Band gaps of crystals that contain potassium

In this example, 11 crystals that contain potassium are compared. Their band gaps were calculated with PBE, using SIESTA 5.4.2. For the relaxation of the crystal structures, which was done before these calculations, r2SCAN had been used. Unlike the other values, the mean atomic mass is not a calculated result. It is taken from the formula.

| crystal | mean atomic mass (u) | band gap (eV) |
|---|---|---|
| KCa4AsO3 (P-6m2) | 35.81 | 1.4 |
| KNO3 (R3m) | 20.22 | 2.9 |
| KSi2BO6 (P2_12_12_1) | 20.21 | 5.6 |
| K6ZnSe4 (P6_3mc) | 55.99 | 1.8 |
| KMnBi (P4/nmm) | 101.01 | 0.7 |
| K2AuBi (F-43m) | 121.04 | 0.0 |
| KZr2BiO6 (Fm-3m) | 52.65 | 0.8 |
| KYS2 (R-3m) | 48.03 | 2.3 |
| K3TaBi2O9 (P4/mmm) | 57.35 | 0.0 |
| KHf2BiO6 (Fm-3m) | 70.11 | 0.9 |
| KLaHf2O6 (Fm-3m) | 63.10 | 2.6 |

When the crystals are compared in pairs, the one with the higher mean atomic mass usually has the smaller band gap. The trend does not hold everywhere. Compared with KCa4AsO3, KLaHf2O6 has a higher mean atomic mass (63.10 u against 35.81 u), but its band gap is larger (2.6 eV against 1.4 eV). KNO3 and KSi2BO6 have nearly the same mean atomic mass, 20.22 u and 20.21 u, but clearly different values of band gap: 2.9 eV for KNO3 and 5.6 eV for KSi2BO6.